### Films with (10-10) faces and their calculated net spin moment per atom, surface energy and work function

Listed below are the net spin moment per atom, surface energy and work function of 7 films with (10-10) faces, as calculated in GPAW 26.7.0 with PBE.

| crystal | crystal structure | film | net moment per atom (μB) | surface energy (J/m²) | work function (eV) |
|---|---|---|---|---|---|
| Co2Rh(10-10) | CdI2 type | 4.5 Å | 1.5 | 2.245 | 4.720 |
| CoRh(10-10) | NiAs type | 6.9 Å | 1.3 | 1.915 | 4.860 |
| NbMnP2(10-10) | P-3m1 | 11.5 Å | 0.7 | 1.402 | 4.926 |
| FeGe(10-10) | P6/mmm | 11.5 Å | 0.8 | 1.337 | 4.472 |
| CoAg(10-10) | R-3m | 5.5 Å | 0.9 | 1.099 | 4.423 |
| CrSb(10-10) | NiAs type | 13.9 Å | 1.4 | 0.914 | 4.800 |
| FeSe(10-10) | NiAs type | 9.9 Å | 1.3 | 0.583 | 5.031 |

The surface energy ranges from 0.583 J/m² for FeSe(10-10) to 2.245 J/m² for Co2Rh(10-10). There is no evident relation in this table between the work function of a crystal and its surface energy. The 3 crystals that contain cobalt have a mean surface energy of 1.753 J/m², against 1.059 J/m² for the remaining crystals.